Below are outward shift of the neighbours, defect formation energy and maximum shift of a host atom of 12 point defects in crystals that contain antimony, all computed with SevenNet-l3i5 using SevenNet.

```
crystal	crystal structure	defect	mean outward shift of neighbours (Å)	defect formation energy (eV)	max. shift of a host atom (Å)
SrCuSb	P6_3/mmc	Sr-on-Sb antisite, cell of 24 atoms	0.184	3.5	0.2
NbSbO5	Cc	O vacancy (next to 1 Nb and 2 Sb), cell of 27 atoms	0.120	2.8	0.4
BiSbO4	C2/c	Bi-on-Sb antisite, cell of 36 atoms	0.112	2.5	0.2
Na2SrCdSb2	Pmc2_1	Cd-on-Sr antisite, cell of 24 atoms	-0.017	2.2	0.2
PbSbBrO2	I4mm	Br vacancy, cell of 24 atoms	0.016	1.7	0.1
Al2GaIn3Sb6	P3m1	In-on-Sb antisite (next to 4 Al), cell of 36 atoms	0.044	1.2	0.1
Ga2InSb2As	P3m1	As-on-Ga antisite (next to 4 Sb), cell of 24 atoms	0.063	1.1	0.2
CrSb2	I4/mcm	Sb-on-Cr antisite, cell of 24 atoms	0.192	1.0	0.2
RuSb2	Pnnm	Ru vacancy, cell of 23 atoms	-0.065	1.0	0.1
BiSbTe2Se	–	Te vacancy (site 4 of 4), sheet, cell of 19 atoms	-0.030	0.9	0.2
Sb2Se3	–	Se-on-Sb antisite, sheet, cell of 35 atoms	-0.095	0.5	0.2
InBi2SbTe3Se3	–	Se-on-Te antisite (next to 1 Bi and 2 In), sheet, cell of 20 atoms	-0.033	-0.3	0.1
```

The Sr-on-Sb antisite in SrCuSb shows the highest defect formation energy here (3.5 eV), while the Se-on-Te antisite in InBi2SbTe3Se3 shows the lowest (-0.3 eV). A larger outward shift of the neighbours mostly goes with a higher defect formation energy. This does not hold for the Sb-on-Cr antisite in CrSb2 and the Cd-on-Sr antisite in Na2SrCdSb2. Although the Sb-on-Cr antisite in CrSb2 has the larger outward shift of the neighbours (0.192 Å against -0.017 Å), its defect formation energy of 1.0 eV is lower than the 2.2 eV of the Cd-on-Sr antisite in Na2SrCdSb2. Mean defect formation energy: 0.4 eV for the 3 crystals that contain selenium, 1.9 eV for the others.

These defects carry no charge, and their energies assume atoms exchanged with the pure elements.